### Exercise: density of states near the Fermi level, density, lattice parameter a and Fermi velocity for crystals of the CsCl type that contain ruthenium

The table lists the density of states near the Fermi level, density, lattice parameter a and Fermi velocity of 6 crystals of the CsCl type that contain ruthenium. All values were calculated with vdW-DF-cx in SIESTA 5.4.2.

| crystal | DOS within 0.2 eV of the Fermi level (states/eV per atom) | density (g/cm³) | a (Å) | mean Fermi velocity (×10⁵ m/s) |
|---|---|---|---|---|
| HfRu | 0.23 | 13.931 | 3.218 | 7.1 |
| TiRu | 0.26 | 8.666 | 3.056 | 6.8 |
| GaRu | 0.93 | 10.369 | 3.013 | 4.7 |
| FeRu | 1.34 | 10.358 | 2.930 | 3.9 |
| CoRu | 1.78 | 10.944 | 2.896 | 3.1 |
| RuMo | 2.19 | 11.068 | 3.092 | 3.3 |

As a rule, the density of states near the Fermi level is lower in the crystals whose Fermi velocity is higher. The rule is not strict. Not every pair follows the trend. Take RuMo and CoRu, with a Fermi velocity of 3.3 ×10⁵ m/s and 3.1 ×10⁵ m/s. The density of states near the Fermi level values are 2.19 states/eV per atom and 1.78 states/eV per atom. So the density of states near the Fermi level of RuMo is higher, against the trend.